We calculated elastic constant C11, elastic constant C12 and shear modulus for 9 crystals of three elements with SevenNet-l3i5, running SevenNet 0.13.0. The values follow.

```
crystal         structure  C11 (GPa)  C12 (GPa)  shear modulus (GPa)
LaAl2B             P6_222      133.8      71.98                   18
Ta2GeC               P3m1      162.7      90.40                   25
MnCrSe2            P4/mmm       77.0      38.97                   25
CdAuSn2             P-6m2       61.8      53.48                    7
NbPbO3   cubic perovskite      302.4      96.94                   62
Eu3Te2S             P-3m1       56.7      13.89                   21
GdGaO3                R3c      281.6     144.28                   63
ScInSe3              R-3c       89.1      43.21                   18
TiTaC2             P4/mmm      529.8     226.80                  189
```

Shear modulus ranges from 7 GPa for CdAuSn2 to 189 GPa for TiTaC2. Crystals with a higher elastic constant C11 mostly have a higher shear modulus as well. The tendency fails for LaAl2B and MnCrSe2: elastic constant C11 133.8 GPa against 77.0 GPa, shear modulus 18 GPa against 25 GPa. The crystal with the higher elastic constant C11, LaAl2B, has the lower shear modulus.